Point defects in crystals that contain aluminium: calculated distance to the site's neighbours, substitution energy and change in volume per atom

The table below gives distance to the site's neighbours, substitution energy and change in volume per atom for 6 point defects in crystals that contain aluminium. All values were obtained from GAM calculations carried out in VASP.

| crystal | crystal structure | defect | mean distance to neighbours (Å) | substitution energy (eV) | change in volume (%) |
|---|---|---|---|---|---|
| Al10WMo | P312 | Zn-doped, cell of 36 atoms | 2.7599 | 0.601 | 0.10 |
| AlCo2Si2 | P-3m1 | In-doped, cell of 45 atoms | 2.4406 | 2.129 | 1.53 |
| Al5Mo | R-3c | Hg-doped, cell of 48 atoms | 2.8258 | 2.167 | 1.14 |
| Al2Pt | antifluorite | Fe-doped, cell of 48 atoms | 2.4810 | 2.286 | -0.64 |
| Al6C3N2 | R-3m | Si-doped, cell of 44 atoms | 2.2797 | 3.196 | 3.28 |
| AlN | zinc blende | Zn-doped, cell of 54 atoms | 2.0441 | 3.471 | 0.86 |

A higher substitution energy is mostly accompanied by a smaller distance to the site's neighbours in this set, though not in every case. An example that departs from the trend is Hg-doped Al5Mo. Its substitution energy of 2.167 eV lies above the 0.601 eV of Zn-doped Al10WMo, yet its distance to the site's neighbours is larger: 2.8258 Å against 2.7599 Å.

The defects are neutral, and their energies are given for atoms exchanged with the pure elements.